### Effective electron mass, effective hole mass, minimum direct gap and density of crystals that contain strontium

For 11 crystals that contain strontium, the effective electron mass, effective hole mass, minimum direct gap and density were calculated with r2SCAN, using the unnamed plane-wave code. The results are gathered in the table below.

```
crystal             electron mass (mₑ)  hole mass (mₑ)  minimum direct gap (eV)  density (g/cm³)
SrMg2AsP (P4mm)                    0.4             0.6                    2.111            2.969
SrAlGaS4 (P4/nbm)                  0.4             0.9                    3.427            3.115
SrWS4 (I4_1/a)                     0.9             1.5                    1.505            4.182
Ba3SrTe4 (Pm-3m)                   0.4             0.4                    2.039            4.922
SrTiO3 (P6_3/mmc)                  0.7             1.5                    2.243            4.940
SrNb6O16 (Amm2)                    0.6             2.5                    2.871            5.040
SrZrAl2O6 (P4/mmm)                 0.7             0.8                    2.741            5.456
SrZn2O3 (Immm)                     0.3             1.0                    2.533            5.991
Sr3Bi2O8 (R-3m)                    0.3             0.9                    1.735            6.119
SrCaHf2O6 (I-42m)                  0.8             0.9                    4.781            7.261
SrTaNO2 (I4/mcm)                   0.5             0.4                    1.208            8.070
```

In this table the density and the effective hole mass show no clear relation to each other. If we take the 7 crystals that contain oxygen, their mean density is 6.125 g/cm³. For the remaining crystals it is 3.797 g/cm³. Although Ba3SrTe4 and SrTiO3 differ little in density (4.922 g/cm³ against 4.940 g/cm³), their effective hole masses are clearly apart: 0.4 mₑ against 1.5 mₑ. Among the crystals in the table, SrTaNO2 has the highest density (8.070 g/cm³), and SrMg2AsP has the lowest density (2.969 g/cm³).

The calculations describe each crystal as if it existed, but they do not show that it can be made, and some of these crystals exist only on paper.